**Mean nearest-neighbour distance, density and maximum zone-centre phonon frequency without LO shift computed for crystals that contain selenium**

For 18 crystals that contain selenium, the mean nearest-neighbour distance, density and maximum zone-centre phonon frequency without LO shift were calculated with rVV10 in the unnamed plane-wave code and collected in the table below. The mean atomic mass was not a calculated result. It followed directly from the chemical formula. Calculations of this kind did not show whether all of these crystals can be made, and some of them exist only on paper.

```
crystal            mean atomic mass (u)  mean nearest-neighbour distance (Å)  density (g/cm³)  max. phonon at Γ, no LO shift (cm⁻¹)
HgSnTeSe (R3m)                      131                               3.0349             7.55                                 116.1
ZrHfSe2S2 (P3m1)                     82                               2.6235             5.58                                 307.2
SnSeS (P2/m)                         77                               2.6853             5.02                                 281.2
HfTiSe2S2 (P2/m)                     75                               2.5299             5.45                                 310.3
GeSnSe2 (Pmn2_1)                     87                               2.7156             5.38                                 201.6
Ge2TeSe (Pmc2_1)                     88                               2.6685             5.26                                 194.1
Sn3TeSe5 (R3)                        98                               2.8064             5.79                                 209.1
MgGa2Se4 (R-3m)                      69                               2.4599             4.53                                 297.0
GeBiSb3Se7 (P3m1)                   100                               2.8838             5.97                                 190.5
HSeC2 (C2/c)                         26                               1.3737             2.82                                3139.3
Ge2SeS (Pmn2_1)                      64                               2.5400             4.51                                 285.3
W3Te5Se (Cm)                        141                               2.6841             9.02                                 243.4
GaAgSeS (P-6m2)                      72                               2.4520             4.72                                 288.4
Hf3SeS5 (R3)                         86                               2.5823             6.14                                 311.7
GeSb2Te3Se (R3m)                    111                               2.9717             5.90                                 166.3
SeC (P2_13)                          45                               1.7064             2.91                                 938.3
ZrHf2Se4S2 (Cm)                      92                               2.6288             6.13                                 285.0
Mg2Al2Se5 (P-3m1)                    55                               2.4937             3.83                                 448.4
```

Crystals with a larger mean nearest-neighbour distance tended to have a lower maximum zone-centre phonon frequency without LO shift. Not every crystal followed this tendency. Hf3SeS5, with a mean nearest-neighbour distance of 2.5823 Å, had a larger mean nearest-neighbour distance than GaAgSeS (2.4520 Å), yet its maximum zone-centre phonon frequency without LO shift of 311.7 cm⁻¹ was higher than the 288.4 cm⁻¹ of GaAgSeS.

ZrHfSe2S2 and Ge2SeS likewise did not follow the tendency: with 2.6235 Å against 2.5400 Å, ZrHfSe2S2 had the larger mean nearest-neighbour distance, while its maximum zone-centre phonon frequency without LO shift was higher, at 307.2 cm⁻¹ against 285.3 cm⁻¹ for Ge2SeS. Of the crystals listed, HSeC2 had the highest maximum zone-centre phonon frequency without LO shift, 3139.3 cm⁻¹, and HgSnTeSe had the lowest maximum zone-centre phonon frequency without LO shift, 116.1 cm⁻¹.